Crystals that contain iridium: elastic constant C12, maximum zone-centre phonon frequency without LO shift and volume per atom

We begin with a table of 15 crystals that contain iridium and their elastic constant C12, maximum zone-centre phonon frequency without LO shift and volume per atom. The values come from calculations with PBEsol, carried out in VASP.

| crystal | structure | C12 (GPa) | max. phonon at Γ, no LO shift (cm⁻¹) | volume per atom (Å³) |
|---|---|---|---|---|
| AuIrTe2 | R-3m | 48.92 | 223.5 | 26.741 |
| In2Ir | P4/mmm | 56.00 | 203.4 | 20.008 |
| SrGa2Ir3 | P6/mmm | 95.10 | 274.7 | 17.477 |
| CaHfZnIr | F-43m | 96.73 | 257.1 | 18.305 |
| Zr4CoIr3Sb4 | P-43m | 109.08 | 245.1 | 20.165 |
| Hf4CoIr3Sb4 | P-43m | 115.40 | 224.9 | 19.871 |
| Al3Ir | Cu3Au type | 124.73 | 375.6 | 14.210 |
| AlIr2W | P4/mmm | 129.40 | 369.0 | 14.063 |
| TaAlIr2 | P4/mmm | 145.95 | 360.7 | 14.505 |
| TaIrSn | half-Heusler | 151.61 | 197.8 | 19.537 |
| ZrIrSi3 | I4mm | 155.72 | 483.1 | 15.856 |
| MgIr2O4 | spinel | 156.22 | 569.8 | 11.593 |
| TiAlCuIr | F-43m | 180.17 | 306.1 | 13.759 |
| CuIr | P-3m1 | 190.34 | 249.4 | 13.054 |
| HfIr3 | Cu3Au type | 238.00 | 179.5 | 15.069 |

Among the crystals in the table, HfIr3 has the highest elastic constant C12 (238.00 GPa), and AuIrTe2 has the lowest elastic constant C12 (48.92 GPa). Crystals with a larger volume per atom tend to have a lower elastic constant C12. An exception is Hf4CoIr3Sb4. Its volume per atom (19.871 Å³) is larger than that of SrGa2Ir3 (17.477 Å³), while its elastic constant C12 (115.40 GPa) is higher than that of SrGa2Ir3 (95.10 GPa).